The table lists the calculated densities of states near the Fermi level of 12 crystals of space group P-6m2, obtained at the PBEsol level with CP2K. The atomic positions and cells came from an earlier relaxation with rev-vdW-DF2. Unlike the other columns, the mean atomic mass required no calculation beyond the formula.

```
crystal    mean atomic mass (u)  DOS within 0.2 eV of the Fermi level (states/eV per atom)
WPH                        71.9                                                       0.28
VWTe2Se2                  108.0                                                       0.30
ReWTe2S2                  114.9                                                       0.33
TaWS4                      82.2                                                       0.39
ReSnS4                     72.2                                                       0.39
NbWS4                      67.5                                                       0.42
NbWSe4                     98.8                                                       0.47
ZrReSe2S2                  83.2                                                       0.49
ReMoSe4                    99.7                                                       0.60
ReWS4                      83.0                                                       0.60
TaReSe2S2                  98.2                                                       0.75
WPF                        77.9                                                       0.91
```

Across these crystals, the density of states near the Fermi level and the mean atomic mass appeared to vary independently. Among these crystals, WPF had the highest density of states near the Fermi level, at 0.91 states/eV per atom, and WPH the lowest, at 0.28 states/eV per atom.